**Crystals of space group R3m that contain phosphorus: bulk modulus, mean nearest-neighbour distance and elastic constant C11**

The table lists the bulk modulus, mean nearest-neighbour distance and elastic constant C11 of 8 crystals of space group R3m that contain phosphorus. All values were calculated with SevenNet-l3i5 in SevenNet.

```
crystal,bulk modulus (GPa),mean nearest-neighbour distance (Å),C11 (GPa)
Ga5SbAs3P,60.2,2.47,103.80
Al3Ga2Sb2P3,62.9,2.44,108.50
Al5As2P3,79.3,2.40,140.42
In5SbAs3P,44.9,2.67,73.51
Al5SbAs3P,61.9,2.48,105.78
Al2Ga3AsP4,75.0,2.38,135.11
AlGaSbP,53.5,2.47,86.76
In4SbAs2P,43.9,2.67,71.98
```

The bulk modulus ranges from 43.9 GPa for In4SbAs2P to 79.3 GPa for Al5As2P3. Sorted by bulk modulus or by elastic constant C11, the crystals come out in exactly the same order.

Taken as a group, the 5 crystals that contain aluminium have a mean bulk modulus of 66.5 GPa. The remaining crystals have a mean of 49.7 GPa. The bulk modulus drops steadily along Al5SbAs3P 61.9 GPa, Ga5SbAs3P 60.2 GPa, In5SbAs3P 44.9 GPa, where one element moves down its group.

Such calculations leave open whether every one of these crystals can be made. Some of them exist only on paper.